The table covers 14 point defects in crystals that contain aluminium. Its columns give the maximum gap near the Fermi level and change in volume per atom, as calculated with PBE in GPAW 26.7.0.

| crystal | crystal structure | defect | max. gap near the Fermi level (eV) | change in volume (%) |
|---|---|---|---|---|
| Al8As5P3 | Cm | S-doped, cell of 32 atoms | 1.23 | -1.150 |
| AlGa2As3 | C222 | Sb-doped, cell of 24 atoms | 0.46 | 2.033 |
| AlIn5P6 | Pm | Cd-doped, cell of 24 atoms | 0.72 | -0.241 |
| Al2GaSb3 | Imm2 | Sn-doped, cell of 30 atoms | 0.73 | 0.090 |
| AlIn4P5 | R3m | As-doped, cell of 30 atoms | 0.70 | 0.740 |
| Al4In3As3P4 | R3m | Te-doped, cell of 42 atoms | 0.59 | 1.583 |
| Al3AsP2 | Cm | Ge-doped, cell of 24 atoms | 0.74 | 0.420 |
| AlAs | I-4m2 | P-doped, +1.5% biaxial strain in the (001) plane, cell of 54 atoms | 1.33 | -0.301 |
| AlBAs2 | P-4m2 | 6.25% Si | 0.57 | 1.563 |
| Al3Ga5As8 | P3m1 | Si-doped, cell of 48 atoms | 0.23 | 0.293 |
| ScAlN2 | R-3m | Ge-doped, cell of 28 atoms | 0.93 | 0.250 |
| BaAlSiH | P3m1 | Sn-doped, +0.5% biaxial strain in the (0001) plane, cell of 36 atoms | 0.56 | 0.815 |
| AlInS3 | R3c | Sn-doped, cell of 30 atoms | 0.99 | 0.797 |
| LiAlH4 | Cmm2 | 12.5% O, +0.75% biaxial strain in the (110) plane | 2.40 | -5.698 |

Of the crystals in the table, Sb-doped AlGa2As3 has the largest change in volume per atom, at 2.033 %. LiAlH4 with 12.5% O has the smallest, at -5.698 %. Most crystals with a larger change in volume per atom show a smaller maximum gap near the Fermi level. Te-doped Al4In3As3P4 and Si-doped Al3Ga5As8 are an exception. Te-doped Al4In3As3P4 has the larger change in volume per atom (1.583 % against 0.293 %). Yet its maximum gap near the Fermi level is larger, at 0.59 eV against 0.23 eV.